A table of crystals of the CsCl type that contain thallium with their density and mean nearest-neighbour distance

We calculated the density and mean nearest-neighbour distance for 10 crystals of the CsCl type that contain thallium with r2SCAN in VASP. The results are given in the table. Only the mean atomic mass was independent of the calculations, being fixed by the formula of each crystal.

```
crystal,density (g/cm³),mean nearest-neighbour distance (Å),mean atomic mass (u)
TlCl,7.06,3.3213,119.9
CaTl,7.08,3.3401,122.2
SrTl,7.19,3.5258,146.0
TlBr,7.40,3.4606,142.1
MgTl,7.92,3.1456,114.3
LiTl,8.55,2.9870,105.7
YTl,9.04,3.2707,146.6
LaTl,9.08,3.4418,171.6
TlF,9.82,2.9057,111.7
TlBi,11.10,3.4249,206.7
```

On the whole, the mean atomic mass was higher where the mean nearest-neighbour distance was larger. For SrTl compared with TlBi, the tendency was reversed. The mean nearest-neighbour distance was 3.5258 Å against 3.4249 Å, while the mean atomic mass was 146.0 u against 206.7 u, so SrTl had the larger mean nearest-neighbour distance and still the lower mean atomic mass.

The comparison of CaTl and YTl gave a further exception. For CaTl the mean nearest-neighbour distance came out larger, at 3.3401 Å against 3.2707 Å, and the mean atomic mass came out lower, at 122.2 u against 146.6 u. Reading down the column, we found the largest mean nearest-neighbour distance for SrTl (3.5258 Å) and the smallest mean nearest-neighbour distance for TlF (2.9057 Å). Along the series TlF 2.9057 Å, TlCl 3.3213 Å, TlBr 3.4606 Å, where one element moved down its group, the mean nearest-neighbour distance grew steadily.